For 8 crystals of space group P312 that contain aluminium, the density and lattice parameter a were calculated with PET-OMAD-S, using UPET. The results are collected in the table that follows. Mean atomic masses follow from the chemical formulas and are therefore not computed quantities.

```
crystal    mean atomic mass (u)  density (g/cm³)  a (Å)
CaLiAlF6                   20.9             2.99   5.00
TaNbAl10                   45.3             4.74   4.94
TiAl10W                    41.8             4.50   4.89
Al10WMo                    45.8             5.03   4.87
NbAl7Rh3W                  64.5             7.24   4.87
Al7Rh3WMo                  64.8             7.44   4.86
TaAl7Rh3W                  71.9             8.06   4.86
TiAl7Rh3W                  60.8             6.90   4.84
```

In this set, density and mean atomic mass rank the crystals identically, with no exception. The 4 crystals that contain rhodium have a mean density of 7.41 g/cm³, the others one of 4.32 g/cm³.

Whether all of these crystals can be prepared is not something these calculations can settle, and several of them have so far existed only in theory.